The table contains 6 crystals of space group Cmme together with their maximum zone-centre phonon frequency without LO shift, minimum optical phonon frequency, volume per atom and formation energy, which were calculated with PBEsol in the unnamed code.

```
crystal  max. phonon at Γ, no LO shift (cm⁻¹)  min. optical phonon at Γ (cm⁻¹)  volume per atom (Å³)  formation energy (eV/atom)
Al2CoCu                                 523.7                           108.92                12.119                       −0.42
LiCuO                                   715.7                          −129.86                12.137                       −1.06
Al2CuRu                                 493.4                           116.82                13.118                       −0.49
NbMo                                    250.8                           107.80                16.332                       −0.07
AgAuO                                   592.6                            20.64                17.101                        0.00
In4CuAg                                 215.3                            41.60                20.425                       −0.03
```

- When the crystals were compared, those with a larger volume per atom mostly also had a higher formation energy.
- This did not hold for LiCuO and Al2CoCu. The volume per atom of LiCuO was larger, 12.137 Å³ against 12.119 Å³, yet its formation energy was lower, −1.06 eV/atom against −0.42 eV/atom.
- With a volume per atom of 12.119 Å³, Al2CoCu was almost level with LiCuO, which had 12.137 Å³. The formation energy of the two, however, was −0.42 eV/atom and −1.06 eV/atom, a clear difference.
- In4CuAg had the largest volume per atom of all the crystals, 20.425 Å³, whereas the volume per atom of Al2CoCu was the smallest, 12.119 Å³.

Some frequencies in the phonon table were listed as negative. These were imaginary frequencies, and they showed that the structure was not stable in the form we calculated.